**Calculated density of states near the Fermi level and degree of spin polarisation near the Fermi level of crystals that contain cobalt**

The table below lists the density of states near the Fermi level and degree of spin polarisation near the Fermi level of 7 crystals that contain cobalt, calculated with PBEsol in SIESTA. The geometries were taken from an earlier relaxation with PBE. The mean atomic mass is determined by the formula of each crystal and is therefore independent of the calculations.

| crystal | structure | DOS within 0.2 eV of the Fermi level (states/eV per atom) | degree of spin polarisation (%) | mean atomic mass (u) |
|---|---|---|---|---|
| Na2CoNiO4 | P-3m1 | 0.405 | 74 | 28 |
| Na2CoRuO4 | C2/m | 0.690 | 73 | 34 |
| MnCoNi6 | C2/m | 1.327 | 63 | 58 |
| Fe2Co3 | I4/mmm | 0.738 | 60 | 58 |
| Co3Cu2 | P3m1 | 0.844 | 59 | 61 |
| Mn3CoB2 | Fmm2 | 1.123 | 51 | 41 |
| CoNiPdRu | Pmmm | 1.383 | 17 | 81 |

Of all entries, Na2CoNiO4 has the highest degree of spin polarisation near the Fermi level and CoNiPdRu the lowest degree of spin polarisation near the Fermi level, at 74 % and 17 % respectively. On the whole, a higher density of states near the Fermi level is accompanied by a lower degree of spin polarisation near the Fermi level. An exception is MnCoNi6. Its density of states near the Fermi level (1.327 states/eV per atom) is higher than that of Co3Cu2 (0.844 states/eV per atom), yet its degree of spin polarisation near the Fermi level, 63 %, is higher than the 59 % of Co3Cu2. Calculations of this type leave open whether all of these crystals can be made. Several of them exist only on paper.